For 9 point defects in crystals that contain oxygen, the table gives the gap between filled and empty levels and substitution energy. These are calculated values, obtained with PBEsol in VASP.

```json
[
  {"crystal": "SiGe3O8", "crystal structure": "C2", "defect": "In-doped, cell of 48 atoms", "gap between filled and empty levels (eV)": 0.00, "substitution energy (eV)": 7.3},
  {"crystal": "MgZnO2", "crystal structure": "P3m1", "defect": "Ag-doped, +3% biaxial strain in the (0001) plane, cell of 36 atoms", "gap between filled and empty levels (eV)": 0.28, "substitution energy (eV)": 3.7},
  {"crystal": "SiO2", "crystal structure": "P4_2/mnm", "defect": "Ge-doped, cell of 24 atoms", "gap between filled and empty levels (eV)": 4.41, "substitution energy (eV)": 3.4},
  {"crystal": "ScGaIn2O6", "crystal structure": "R3", "defect": "Pb-doped, cell of 40 atoms", "gap between filled and empty levels (eV)": 0.00, "substitution energy (eV)": 3.3},
  {"crystal": "YNbO4", "crystal structure": "P2/c", "defect": "Ti-doped, cell of 24 atoms", "gap between filled and empty levels (eV)": 0.00, "substitution energy (eV)": 1.8},
  {"crystal": "MgGa2O4", "crystal structure": "Imma", "defect": "In-doped, cell of 28 atoms", "gap between filled and empty levels (eV)": 2.46, "substitution energy (eV)": 1.3},
  {"crystal": "Na2Ta4O11", "crystal structure": "R-3c", "defect": "Li-doped, cell of 34 atoms", "gap between filled and empty levels (eV)": 3.46, "substitution energy (eV)": 0.0},
  {"crystal": "Zn3CdO4", "crystal structure": "P3m1", "defect": "Ga-doped, cell of 32 atoms", "gap between filled and empty levels (eV)": 0.00, "substitution energy (eV)": -0.8},
  {"crystal": "ScGa2InO6", "crystal structure": "R3", "defect": "Al-doped, cell of 40 atoms", "gap between filled and empty levels (eV)": 2.86, "substitution energy (eV)": -2.9}
]
```

Across the table, the gap between filled and empty levels does not follow the substitution energy in any obvious way. All defects here are neutral. Their energies refer to atoms exchanged with the pure elements.